Work function and density of states near the Fermi level of films with (010) faces that contain silicon

These are calculated values, not measured ones: work function and density of states near the Fermi level for 11 films with (010) faces that contain silicon, computed with PBE using VASP.

| crystal | crystal structure | film | work function (eV) | DOS within 0.2 eV of the Fermi level (states/eV per atom) |
|---|---|---|---|---|
| Ba3Al2Si2(010) | – | 10 Å, Ba at the surface | 2.7 | 0.727 |
| ZrHf2TiSi4(010) | – | 11 Å, Ti at the surface | 4.2 | 0.619 |
| PdWSi(010) | Pnma | 3.6 Å | 4.6 | 0.526 |
| ZrHfSi2(010) | Pmc2_1 | 5.3 Å | 4.0 | 1.050 |
| NiSi(010) | Pnma | 10.2 Å | 4.8 | 0.364 |
| TiPtSi2(010) | – | 9 Å, Si at the surface | 4.8 | 0.572 |
| Ba5LaAl4Si4(010) | – | 10 Å, La at the surface | 3.0 | 0.735 |
| NiPtSiGe(010) | Pmc2_1 | 18.0 Å | 4.7 | 0.410 |
| PdPtSiGe(010) | P2_1/m | 5.4 Å | 4.6 | 0.450 |
| TiNbSi4(010) | Amm2 | 5.3 Å | 4.5 | 0.683 |
| WMoSi3Ge(010) | Amm2 | 6.9 Å | 4.3 | 0.669 |

Of all entries, ZrHfSi2(010) has the highest density of states near the Fermi level (1.050 states/eV per atom), while the density of states near the Fermi level of NiSi(010) is lowest (0.364 states/eV per atom). The work function and the density of states near the Fermi level tend to move in opposite directions in this table. An exception to this is ZrHfSi2(010) compared with Ba3Al2Si2(010). Its work function is larger (4.0 eV against 2.7 eV), and still its density of states near the Fermi level (1.050 states/eV per atom) is higher than that of Ba3Al2Si2(010) (0.727 states/eV per atom).